**Table of formation energy, density of states near the Fermi level and maximum atomic spin moment: crystals that contain cobalt**

Here are the formation energy, density of states near the Fermi level and maximum atomic spin moment of 10 crystals that contain cobalt. None of these values is taken from experiment: each comes from my own PBEsol calculation in VASP.

```json
[
  {"crystal": "CoRu", "structure": "P2/m", "formation energy (eV/atom)": 0.163, "DOS within 0.2 eV of the Fermi level (states/eV per atom)": 1.41, "max. spin moment of an atom (μB)": 0.756},
  {"crystal": "TaAlCo5Ru", "structure": "Pmm2", "formation energy (eV/atom)": -0.196, "DOS within 0.2 eV of the Fermi level (states/eV per atom)": 1.32, "max. spin moment of an atom (μB)": 0.768},
  {"crystal": "CoRu", "structure": "Pmm2", "formation energy (eV/atom)": 0.137, "DOS within 0.2 eV of the Fermi level (states/eV per atom)": 1.30, "max. spin moment of an atom (μB)": 0.899},
  {"crystal": "Co3Ru2W", "structure": "P3m1", "formation energy (eV/atom)": 0.196, "DOS within 0.2 eV of the Fermi level (states/eV per atom)": 1.16, "max. spin moment of an atom (μB)": 1.229},
  {"crystal": "Fe2CoNi2", "structure": "I4/mmm", "formation energy (eV/atom)": 0.002, "DOS within 0.2 eV of the Fermi level (states/eV per atom)": 1.10, "max. spin moment of an atom (μB)": 2.417},
  {"crystal": "Co3NiSiSn", "structure": "P3m1", "formation energy (eV/atom)": -0.181, "DOS within 0.2 eV of the Fermi level (states/eV per atom)": 1.04, "max. spin moment of an atom (μB)": 0.594},
  {"crystal": "Co8BN", "structure": "P-42m", "formation energy (eV/atom)": 0.366, "DOS within 0.2 eV of the Fermi level (states/eV per atom)": 1.03, "max. spin moment of an atom (μB)": 1.212},
  {"crystal": "CoCu3Ag", "structure": "Imm2", "formation energy (eV/atom)": 0.210, "DOS within 0.2 eV of the Fermi level (states/eV per atom)": 0.86, "max. spin moment of an atom (μB)": 1.524},
  {"crystal": "AlCo5Si4", "structure": "P4/mmm", "formation energy (eV/atom)": -0.583, "DOS within 0.2 eV of the Fermi level (states/eV per atom)": 0.76, "max. spin moment of an atom (μB)": 0.526},
  {"crystal": "GaCo4Ge3", "structure": "R3", "formation energy (eV/atom)": -0.312, "DOS within 0.2 eV of the Fermi level (states/eV per atom)": 0.73, "max. spin moment of an atom (μB)": 0.264}
]
```

- In most cases, the crystal with the larger maximum atomic spin moment also has the higher formation energy.
- Not every pair follows this. For Fe2CoNi2 the maximum atomic spin moment is 2.417 μB and for Co8BN it is 1.212 μB, so Fe2CoNi2 has the larger maximum atomic spin moment, yet the formation energy of Fe2CoNi2, 0.002 eV/atom, is lower than that of Co8BN, 0.366 eV/atom.
- Among these crystals, the maximum atomic spin moment of Fe2CoNi2 is largest, at 2.417 μB, while that of GaCo4Ge3 is smallest, at 0.264 μB.